In this round I calculated substitution energy, distance to the site's neighbours and change in volume per atom for 8 gallium-doped crystals that contain nitrogen using UPET with PET-OMat-S, and I list the values here.

| crystal | crystal structure | defect | substitution energy (eV) | mean distance to neighbours (Å) | change in volume (%) |
|---|---|---|---|---|---|
| B2PN | R3m | Ga-doped, cell of 52 atoms | 4.280 | 1.874 | 2.721 |
| Si3N4 | I-43d | Ga-doped, cell of 28 atoms | 2.671 | 1.923 | 2.410 |
| SiGeN2O | Cm | Ga-doped, cell of 30 atoms | 3.186 | 1.886 | 2.370 |
| Ge2SiN4 | R3m | Ga-doped, cell of 28 atoms | 0.565 | 1.929 | 1.142 |
| Si2GeN4 | Cc | Ga-doped, cell of 28 atoms | 0.384 | 1.910 | 0.924 |
| MnSiN2 | Pna2_1 | Ga-doped, cell of 32 atoms | 1.891 | 1.949 | 0.900 |
| Ge3N4 | Fd-3m | Ga-doped, cell of 28 atoms | 0.276 | 1.967 | 0.830 |
| YAl3N4 | C2/m | Ga-doped, cell of 32 atoms | 2.177 | 2.183 | 0.265 |

On the whole, a smaller distance to the site's neighbours is mostly found in the crystals whose change in volume per atom is larger. The trend fails for Ga-doped Si3N4 and Ga-doped SiGeN2O. Ga-doped Si3N4 leads in change in volume per atom, 2.410 % to 2.370 %, and yet its distance to the site's neighbours of 1.923 Å is larger than the 1.886 Å of Ga-doped SiGeN2O. The change in volume per atom ranges from 0.265 % for Ga-doped YAl3N4 to 2.721 % for Ga-doped B2PN. For the defects, which are neutral, I give energies for atoms exchanged with the pure elements.